## Outward shift of the neighbours and maximum shift of a host atom of point defects in crystals that contain germanium

The table below lists the outward shift of the neighbours and maximum shift of a host atom of 9 point defects in crystals that contain germanium, and every value in it was calculated with PBEsol in Quantum ESPRESSO.

| crystal | crystal structure | defect | mean outward shift of neighbours (Å) | max. shift of a host atom (Å) |
|---|---|---|---|---|
| SiGeO4 | I-4 | Si vacancy, cell of 29 atoms | -0.2 | 0.914 |
| Mn3Ge | P6_3/mmc | Mn vacancy, cell of 23 atoms | 0.0 | 0.072 |
| V6HgGe | Pm-3 | Ge-on-Hg antisite, cell of 32 atoms | -0.1 | 0.079 |
| CoGe | P2_13 | Co vacancy, cell of 31 atoms | 0.0 | 0.094 |
| Si3GeO8 | C2 | Si vacancy (site 1 of 2), cell of 23 atoms | -0.2 | 0.527 |
| Ba2SrCdSiGe4 | Cm | Sr-on-Ba antisite (13-fold site), cell of 27 atoms | 0.0 | 0.070 |
| SiGe7 | P3m1 | Si-on-Ge antisite (site 5 of 7), cell of 32 atoms | 0.0 | 0.046 |
| Si5GeN8 | Pm | N vacancy (site 4 of 8), cell of 27 atoms | -0.1 | 0.143 |
| Si9Ge5 | R3m | Ge vacancy (site 5 of 5), cell of 41 atoms | -0.4 | 0.498 |

- Of all the crystals listed, the Si vacancy in SiGeO4 has the largest maximum shift of a host atom (0.914 Å) and the Si-on-Ge antisite in SiGe7 the smallest (0.046 Å).
- The outward shift of the neighbours and the maximum shift of a host atom generally move in opposite directions here: where the outward shift of the neighbours is larger, the maximum shift of a host atom is usually smaller.
- Not every pair follows the trend, however. The Si vacancy in SiGeO4 has a larger outward shift of the neighbours than the Ge vacancy in Si9Ge5, with -0.2 Å compared with -0.4 Å, but its maximum shift of a host atom of 0.914 Å is larger than the 0.498 Å of the Ge vacancy in Si9Ge5.
- Averaged over the 6 crystals that contain silicon, the maximum shift of a host atom is 0.366 Å. For all the other crystals, the average is 0.082 Å.